Comparing films with (001) faces by mean nearest-neighbour distance and work function

Here we look at 12 films with (001) faces. For each one, the table gives the mean nearest-neighbour distance and work function as calculated with PBEsol using Quantum ESPRESSO.

| crystal | crystal structure | film | mean nearest-neighbour distance (Å) | work function (eV) |
|---|---|---|---|---|
| TaB(001) | – | 8 Å, Ta at the surface | 2.07 | 3.735 |
| Ba2CuO3(001) | Immm | 13.0 Å | 2.18 | 1.697 |
| Zr4HfN5(001) | I4/m | 6.8 Å | 2.20 | 2.278 |
| CoCu(001) | Pmmn | 20.1 Å | 2.42 | 4.473 |
| LiCoAs(001) | P4/nmm | 6.1 Å | 2.44 | 3.050 |
| AuSn4(001) | Ccce | 6.5 Å | 2.70 | 4.064 |
| TiAu4(001) | I4/m | 7.9 Å | 2.73 | 4.635 |
| CaLaSi2(001) | – | 8 Å, La at the surface | 2.73 | 2.663 |
| Al3Ag2(001) | – | 10 Å, Ag at the surface | 2.75 | 4.437 |
| Ti(001) | fcc | 10.1 Å | 2.77 | 4.104 |
| Ag(001) | fcc | 6.2 Å | 2.84 | 4.490 |
| Au(001) | fcc | 8.2 Å | 2.86 | 5.196 |

One trend stands out: when the work function is larger, the mean nearest-neighbour distance is in most cases larger too. Looking closely, CoCu(001) and CaLaSi2(001) do not fit the pattern. The work function is 4.473 eV for CoCu(001) and 2.663 eV for CaLaSi2(001), while the mean nearest-neighbour distance is 2.42 Å for CoCu(001) and 2.73 Å for CaLaSi2(001), so the mean nearest-neighbour distance of CoCu(001) is smaller.